**Table of density and mean nearest-neighbour distance for crystals that contain titanium**

This table covers 14 crystals that contain titanium. It gives their density and mean nearest-neighbour distance, calculated with PBE+rVV10L. The program was VASP 6.6.1. The mean atomic mass is not a calculated result. It follows from the formula.

| crystal | mean atomic mass (u) | density (g/cm³) | mean nearest-neighbour distance (Å) |
|---|---|---|---|
| TiH (P4_2/mmc) | 24.44 | 4.09 | 1.865 |
| HfTiO4 (Pc) | 48.39 | 7.36 | 1.921 |
| ZrHfTi2O8 (P1) | 41.12 | 6.20 | 1.921 |
| ZrTiO4 (Pc) | 33.85 | 5.06 | 1.922 |
| TiNbCN (P4/mmm) | 41.70 | 6.56 | 2.189 |
| Li2TiCu2S4 (Cm) | 35.23 | 3.17 | 2.315 |
| Li2TiCu2S4 (I-42m) | 35.23 | 3.24 | 2.323 |
| Sr2TiBr2N2 (I4/mmm) | 58.70 | 4.84 | 2.456 |
| TiSi (Pnma) | 37.98 | 4.26 | 2.482 |
| TiSn2S6 (P-3m1) | 53.07 | 3.96 | 2.537 |
| TiMoSe4 (Imma) | 76.62 | 6.12 | 2.557 |
| HfTiSe4 (Imma) | 90.37 | 6.34 | 2.597 |
| ZrTiSe4 (Imma) | 75.83 | 5.26 | 2.600 |
| TiAg (P4/nmm) | 77.87 | 7.53 | 2.841 |

The mean nearest-neighbour distance ranges from 1.865 Å for TiH to 2.841 Å for TiAg. As a rule, the mean atomic mass is higher where the mean nearest-neighbour distance is larger. The rule is not strict. An exception: Li2TiCu2S4 (I-42m) has a larger mean nearest-neighbour distance than HfTiO4 (2.323 Å against 1.921 Å). Its mean atomic mass is lower all the same (35.23 u against 48.39 u).